Films with (10-10) faces compared by mean nearest-neighbour distance and surface energy

Calculated values of mean nearest-neighbour distance and surface energy for 7 films with (10-10) faces follow. All runs used SevenNet-l3i5 in SevenNet.

```
crystal,crystal structure,film,mean nearest-neighbour distance (Å),surface energy (J/m²)
AlInCu2O4(10-10),P-3m1,8.1 Å,1.89,0.47
BaAu5(10-10),P6/mmm,4.0 Å,2.87,0.65
ScHf5(10-10),P-62m,4.8 Å,2.93,1.38
Ti2O(10-10),CdI2 type,10.3 Å,2.08,1.52
NiCu(10-10),R-3m,3.6 Å,2.39,1.77
Ni(10-10),hcp,12.9 Å,2.47,2.10
ZrHfC2(10-10),R-3m,5.7 Å,2.15,3.51
```

The mean nearest-neighbour distance is largest for ScHf5(10-10) (2.93 Å) and smallest for AlInCu2O4(10-10) (1.89 Å). Knowing the surface energy of a crystal in this table says little about its mean nearest-neighbour distance.